Minimum direct gaps across crystals that contain indium

Below are calculated minimum direct gaps for 13 crystals that contain indium. Method: G0W0@LDA, program: ABINIT. The crystal structures were relaxed with PBEsol beforehand. Mean atomic mass is listed for reference. It follows from the formula.

```
crystal          mean atomic mass (u)  minimum direct gap (eV)
Al2InAs3 (P3m1)                 65.59                     1.17
Y2InN3 (P-3m1)                  55.78                     2.94
ScAlInN3 (P3m1)                 38.13                     3.53
ScGaInN3 (P3m1)                 45.25                     2.72
NbInO4 (Cmmm)                   45.29                     3.48
Al2InSb2As (Cm)                 81.20                     0.98
InAlSb2 (P3m1)                  96.33                     0.86
AlIn2N3 (P3m1)                  49.77                     0.94
GaInP2 (P3m1)                   61.62                     1.27
ScInN2 (P3m1)                   46.95                     2.31
Al2InAsP2 (Cm)                  50.94                     2.30
AlIn2P3 (P3m1)                  58.26                     1.85
Al2InSb3 (P3m1)                 89.01                     1.07
```

Minimum direct gap and mean atomic mass tend to move in opposite directions here. The crystals with a larger minimum direct gap mostly show a lower mean atomic mass. GaInP2 and AlIn2N3 go against this. GaInP2 has the larger minimum direct gap of the two (1.27 eV against 0.94 eV), yet its mean atomic mass is higher: 61.62 u against 49.77 u. Y2InN3 and ScInN2 are another exception: Y2InN3 has the larger minimum direct gap (2.94 eV against 2.31 eV), yet its mean atomic mass is higher (55.78 u against 46.95 u). Averaged over the 3 crystals that contain antimony, the minimum direct gap is 0.97 eV. For the rest it is 2.25 eV. The largest minimum direct gap belongs to ScAlInN3 (3.53 eV), the smallest to InAlSb2 (0.86 eV).